## Films that contain strontium and their calculated work function, band gap and surface energy

The table below lists the work function, band gap and surface energy of 11 films that contain strontium. All values were calculated with PBE in GPAW 26.7.0.

| crystal | crystal structure | film | work function (eV) | band gap (eV) | surface energy (J/m²) |
|---|---|---|---|---|---|
| SrAg2Si2(100) | I4/mmm | 8.8 Å | 3.8 | 0.00 | 0.92 |
| SrAlCdSi2(11-20) | P3m1 | 6.5 Å | 3.7 | 0.00 | 0.67 |
| Sr3Ca(111) | Cu3Au type | 3.4 Å | 2.7 | 0.00 | 0.38 |
| SrPd2As2(100) | I4/mmm | 6.7 Å | 3.9 | 0.00 | 0.75 |
| Sr2CuO4(001) | I4/mmm | 6.2 Å | 3.8 | 0.00 | 0.51 |
| Sr2Ge(110) | Pnma | 4.4 Å | 2.4 | 0.00 | 0.47 |
| SrCo2As2(101) | I4/mmm | 7.4 Å | 4.0 | 0.00 | 0.89 |
| SrAlGe(11-20) | P-6m2 | 10.8 Å | 3.7 | 0.00 | 0.75 |
| Sr2CrO4(001) | I4/mmm | 19.1 Å | 2.6 | 0.00 | 0.57 |
| SrZn2Si2(010) | Imm2 | 6.6 Å | 3.7 | 0.00 | 0.64 |
| SrNi2Ge2(100) | I4/mmm | 8.4 Å | 3.9 | 0.00 | 0.97 |

Crystals with a larger work function tend to have a higher surface energy as well. Sr2CuO4(001) and SrAlCdSi2(11-20) go against this tendency: Sr2CuO4(001) has the larger work function (3.8 eV against 3.7 eV), yet its surface energy is lower, 0.51 J/m² against 0.67 J/m².